### Calculated Fermi velocity, basal-plane product of resistivity and mean free path and mean nearest-neighbour distance, crystals of four elements

Here we collect Fermi velocity, basal-plane product of resistivity and mean free path and mean nearest-neighbour distance of 7 crystals of four elements, each value calculated with PBEsol using GPAW 26.7.0.

```
crystal   structure  mean Fermi velocity (×10⁵ m/s)  basal-plane product of resistivity and mean free path (×10⁻¹⁶ Ω m²)  mean nearest-neighbour distance (Å)
HfTaCN       P4/mmm                             9.1                                                                 7.56                               2.2338
HfTaCN          R3m                             7.8                                                                 7.67                               2.2203
InAuPdSn       P3m1                             8.0                                                                 8.22                               2.7324
TiAlPtW        P4mm                             3.5                                                                 8.25                               2.6786
NbVPC           R3m                             3.5                                                                 9.37                               2.1997
TiAlPtRu       P4mm                             3.4                                                                11.84                               2.6267
TiTaAlW        P4mm                             2.9                                                                16.76                               2.7410
```

The basal-plane product of resistivity and mean free path is largest for TiTaAlW (16.76 ×10⁻¹⁶ Ω m²) and smallest for HfTaCN (P4/mmm) (7.56 ×10⁻¹⁶ Ω m²). We see a general tendency for a higher Fermi velocity to go with a smaller basal-plane product of resistivity and mean free path. Not every pair follows the pattern. For InAuPdSn and HfTaCN (R3m), the Fermi velocities are 8.0 ×10⁵ m/s and 7.8 ×10⁵ m/s, so InAuPdSn has the higher Fermi velocity, yet the basal-plane products of resistivity and mean free path are 8.22 ×10⁻¹⁶ Ω m² and 7.67 ×10⁻¹⁶ Ω m², and the basal-plane product of resistivity and mean free path of InAuPdSn is the larger one. Mean basal-plane product of resistivity and mean free path: 12.28 ×10⁻¹⁶ Ω m² for the 3 crystals that contain titanium, 8.21 ×10⁻¹⁶ Ω m² for all others.